For 15 films that contain zirconium we calculated the mean nearest-neighbour distance and surface energy with CHGNet 0.3.0, running the chgnet package, and the results are summarised below.

```json
[
  {"crystal": "ZrTi2C3(10-10)", "crystal structure": "P-3m1", "film": "11.0 Å", "mean nearest-neighbour distance (Å)": 2.1019, "surface energy (J/m²)": 2.787},
  {"crystal": "ZrHfO4(100)", "crystal structure": "Cmmm", "film": "3.4 Å", "mean nearest-neighbour distance (Å)": 2.0717, "surface energy (J/m²)": 1.637},
  {"crystal": "ZrRuN2(11-20)", "crystal structure": "R-3m", "film": "5.0 Å", "mean nearest-neighbour distance (Å)": 2.1038, "surface energy (J/m²)": 0.592},
  {"crystal": "ZrNiSn(110)", "crystal structure": "half-Heusler", "film": "4.3 Å", "mean nearest-neighbour distance (Å)": 2.5816, "surface energy (J/m²)": 1.118},
  {"crystal": "ZrO2(100)", "crystal structure": "P4_2/nmc", "film": "5.4 Å", "mean nearest-neighbour distance (Å)": 2.0742, "surface energy (J/m²)": 1.282},
  {"crystal": "ZrHfN2(10-10)", "crystal structure": "R-3m", "film": "5.5 Å", "mean nearest-neighbour distance (Å)": 2.1163, "surface energy (J/m²)": 1.301},
  {"crystal": "ZrPt(001)", "crystal structure": "Cmcm", "film": "8.5 Å", "mean nearest-neighbour distance (Å)": 2.7473, "surface energy (J/m²)": 1.056},
  {"crystal": "ZrGaCo2(110)", "crystal structure": "Heusler", "film": "6.3 Å", "mean nearest-neighbour distance (Å)": 2.5526, "surface energy (J/m²)": 1.186},
  {"crystal": "ZrTiN2(11-20)", "crystal structure": "R-3m", "film": "4.6 Å", "mean nearest-neighbour distance (Å)": 2.1138, "surface energy (J/m²)": 1.452},
  {"crystal": "ZrN(10-10)", "crystal structure": "NiAs type", "film": "5.5 Å", "mean nearest-neighbour distance (Å)": 2.2380, "surface energy (J/m²)": 0.916},
  {"crystal": "ZrTiO4(100)", "crystal structure": "I-4m2", "film": "3.9 Å", "mean nearest-neighbour distance (Å)": 1.9239, "surface energy (J/m²)": 0.532},
  {"crystal": "ZrTi4N5(001)", "crystal structure": "I4/m", "film": "4.3 Å", "mean nearest-neighbour distance (Å)": 2.0440, "surface energy (J/m²)": 0.815},
  {"crystal": "Zr2CoP(010)", "crystal structure": "P2_1/m", "film": "5.5 Å", "mean nearest-neighbour distance (Å)": 2.4644, "surface energy (J/m²)": 1.331},
  {"crystal": "ZrCuSi2(100)", "crystal structure": "P4/nmm", "film": "5.5 Å", "mean nearest-neighbour distance (Å)": 2.4656, "surface energy (J/m²)": 1.396},
  {"crystal": "Zr2N(100)", "crystal structure": "rutile", "film": "5.4 Å", "mean nearest-neighbour distance (Å)": 2.2092, "surface energy (J/m²)": 1.242}
]
```

At the top end, ZrTi2C3(10-10) reaches a surface energy of 2.787 J/m², and at the bottom end ZrTiO4(100) has 0.532 J/m². Across these crystals, the mean nearest-neighbour distance shows no clear trend with the surface energy.